**Results for crystals with the rock-salt structure: lattice parameter a and band gap**

I have now computed lattice parameter a and band gap for 7 crystals with the rock-salt structure with r2SCAN+D3(BJ), running VASP, and the results are collected in the following table. Unlike the other columns, the mean atomic mass needs no calculation beyond the formula.

| crystal | a (Å) | band gap (eV) | mean atomic mass (u) |
|---|---|---|---|
| SiC | 4.0110 | 0.0 | 20 |
| AsS | 5.2854 | 0.0 | 53 |
| AgCl | 5.4985 | 1.4 | 72 |
| LaN | 5.2814 | 0.2 | 76 |
| AgBr | 5.7366 | 1.2 | 94 |
| LuS | 5.3258 | 0.0 | 104 |
| AgI | 6.0689 | 1.1 | 117 |

On the whole, a larger band gap is mostly found in the crystals whose lattice parameter a is larger. The trend fails for LuS and LaN. LuS leads in lattice parameter a, 5.3258 Å to 5.2814 Å, and yet its band gap of 0.0 eV is smaller than the 0.2 eV of LaN. Among the crystals that contain silver, 3 in all, the band gap averages 1.2 eV, against 0.1 eV for the others. The band gap drops steadily along AgCl 1.4 eV, AgBr 1.2 eV, AgI 1.1 eV, where one element is replaced by the next one down its group.